Listed here are 12 crystals that contain silver together with their minimum direct gap and formation energy. All values were obtained from PBEsol calculations carried out in the unnamed code.

| crystal | minimum direct gap (eV) | formation energy (eV/atom) |
|---|---|---|
| Y2AgAuO4 (P-6m2) | 2.62 | -2.287 |
| ZnAgF3 (cubic perovskite) | 2.20 | -1.667 |
| Cs2Ag4IBrCl4 (Pm) | 2.08 | -0.967 |
| KAg2I3 (Cmcm) | 2.03 | -0.769 |
| Na3Ag2Cl5 (Immm) | 1.98 | -1.280 |
| AgBSe2 (I-42d) | 1.63 | -0.062 |
| ZnCuAgSiS4 (I-4) | 1.09 | -0.534 |
| SrAgAs (P4_2/mmc) | 0.65 | -0.520 |
| TlAgTe (Pnma) | 0.64 | -0.168 |
| CrAg6GeS8 (Pm) | 0.56 | -0.233 |
| CdCuAgSiTe4 (I-4) | 0.27 | -0.125 |
| AgAuI2 (P3m1) | 0.15 | -0.188 |

There is a general tendency for the minimum direct gap to be smaller when the formation energy is higher. The tendency does not hold for AgBSe2 and CrAg6GeS8: AgBSe2 has the higher formation energy of the two, -0.062 eV/atom against -0.233 eV/atom, but its minimum direct gap, 1.63 eV, is larger than that of CrAg6GeS8, 0.56 eV. Among these crystals, Y2AgAuO4 shows the largest minimum direct gap (2.62 eV), while AgAuI2 shows the smallest (0.15 eV).

Calculations of this kind do not show whether all of these crystals can be made, and some of them exist only on paper.